# A look at bulk modulus, mean nearest-neighbour distance and density of states near the Fermi level across crystals of two elements

We calculated bulk modulus, mean nearest-neighbour distance and density of states near the Fermi level for 12 crystals of two elements with revPBE, using SIESTA, and put the results in the table below.

```
crystal             bulk modulus (GPa)  mean nearest-neighbour distance (Å)  DOS within 0.2 eV of the Fermi level (states/eV per atom)
TiC (rock salt)                    241                                 2.18                                                      0.150
HfC (rock salt)                    238                                 2.34                                                      0.139
TiRu (CsCl type)                   208                                 2.68                                                      0.266
ZnAu (CsCl type)                   120                                 2.75                                                      0.233
NbRh3 (Cu3Au type)                 248                                 2.77                                                      0.618
TaNb (CsCl type)                   184                                 2.88                                                      1.516
LaHg (CsCl type)                    53                                 3.38                                                      1.356
TaC (NiAs type)                    296                                 2.29                                                      0.412
Al2Pt (P4/mmm)                     124                                 2.60                                                      0.430
NiSi2 (fluorite)                   145                                 2.37                                                      0.306
Li3Au (Fm-3m)                       36                                 2.74                                                      0.334
NbW (Cmmm)                         235                                 2.81                                                      0.688
```

In most cases, a crystal with a higher density of states near the Fermi level also has a larger mean nearest-neighbour distance. TaC and ZnAu don't follow the trend. The density of states near the Fermi level of TaC is 0.412 states/eV per atom, that of ZnAu 0.233 states/eV per atom, yet TaC has the smaller mean nearest-neighbour distance: 2.29 Å against 2.75 Å. The range of density of states near the Fermi level runs from 0.139 states/eV per atom for HfC up to 1.516 states/eV per atom for TaNb. Take the 3 crystals that contain niobium: mean density of states near the Fermi level 0.941 states/eV per atom. The others: mean density of states near the Fermi level 0.403 states/eV per atom.